For 7 point defects in crystals that contain oxygen, the distance to the site's neighbours and maximum gap near the Fermi level were calculated with PBE+D3(BJ) using Quantum ESPRESSO, and the results are collected in the table below.

| crystal | crystal structure | defect | mean distance to neighbours (Å) | max. gap near the Fermi level (eV) |
|---|---|---|---|---|
| Sr4Sb2O | I4/mmm | 25% Bi | 2.6087 | 0.3 |
| Sb2O5 | Cmcm | F-doped, cell of 42 atoms | 2.3183 | 0.4 |
| ZnSn7O8 | Pmm2 | 6.25% N | 2.1967 | 0.4 |
| Mg3Zn2CdO6 | P3m1 | 16.7% N | 2.1355 | 0.5 |
| SnO | Pmn2_1 | 12.5% Bi | 2.2168 | 1.0 |
| ZnSn3O4 | I4mm | 8.33% Sb | 2.1258 | 1.1 |
| SeO2 | Pmc2_1 | N-doped, cell of 24 atoms | 1.7356 | 2.3 |

In terms of distance to the site's neighbours, Sr4Sb2O with 25% Bi (2.6087 Å) and N-doped SeO2 (1.7356 Å) mark the two ends of the range. On balance, a larger maximum gap near the Fermi level goes with a smaller distance to the site's neighbours in this set. An exception is SnO with 12.5% Bi compared with ZnSn7O8 with 6.25% N: although the maximum gap near the Fermi level of SnO with 12.5% Bi is larger (1.0 eV against 0.4 eV), its distance to the site's neighbours is larger (2.2168 Å against 2.1967 Å).